Here we give calculated longitudinal speed of sound, transverse speed of sound and lattice parameter c for 10 crystals of space group C2/m that contain nitrogen. All values come from PBEsol runs in VASP 6.6.1.

```
crystal     longitudinal speed of sound (km/s)  transverse speed of sound (km/s)   c (Å)
Y2ScInN4                                 7.208                              4.18  5.7584
Y2ScAlN4                                 8.058                              4.67  5.6624
ScGaIn4N6                                6.441                              3.61  5.5991
Sc2AlIn3N6                               7.312                              4.18  5.4902
Sc4InN5                                  8.626                              5.16  7.8006
MgCd2C3N6                                5.691                              2.53  5.1950
Y2ScGaN4                                 7.179                              3.95  5.7312
K2NaN9                                   3.910                              1.66  5.7359
ScAl5N6                                 11.079                              6.85  5.0545
Zr4CN3                                   8.219                              4.84  5.6140
```

Of all entries, ScAl5N6 has the highest longitudinal speed of sound, at 11.079 km/s, and K2NaN9 the lowest, at 3.910 km/s. On the whole, entries whose transverse speed of sound is higher also show a higher longitudinal speed of sound. Taken as a group, the 3 crystals that contain aluminium have a mean longitudinal speed of sound of 8.816 km/s, while the others have one of 6.753 km/s. Down the group, the longitudinal speed of sound does not change in one direction: Y2ScAlN4 8.058 km/s, Y2ScGaN4 7.179 km/s, Y2ScInN4 7.208 km/s.

Not all of these crystals are necessarily possible to make, since some exist only on paper, and calculations of this kind cannot decide this.